# Crystals that contain gallium: longitudinal speed of sound and density

The table covers 10 crystals that contain gallium. Its columns give the longitudinal speed of sound and density, as calculated with SevenNet-0 in SevenNet 0.13.0.

```
crystal       structure  longitudinal speed of sound (km/s)  density (g/cm³)
GaInSb2            C2/m                                2.89            6.765
Ga3InSb4          Pm-3m                                3.32            6.556
AlGaInN3             Cc                                7.04            5.585
Mg2GaIn3O8         R-3m                                6.12            5.514
Ga3InSb2As2        Cmm2                                3.55            5.263
YAl2Ga2InN6          Cm                                6.73            5.059
Mg2AlGaIn2O8         Pm                                6.60            5.059
AlGa2InSb4         Pmm2                                3.48            5.030
V2AlGaO6             R3                                7.21            4.867
Sc2AlGaSiO8          Cm                                7.51            4.091
```

Of the crystals in the table, GaInSb2 has the highest density, at 6.765 g/cm³. Sc2AlGaSiO8 has the lowest, at 4.091 g/cm³. The table shows a tendency. The higher the longitudinal speed of sound, the lower the density, in most cases. AlGaInN3 and AlGa2InSb4 are an exception. AlGaInN3 has the higher longitudinal speed of sound (7.04 km/s against 3.48 km/s). Yet its density is higher, at 5.585 g/cm³ against 5.030 g/cm³.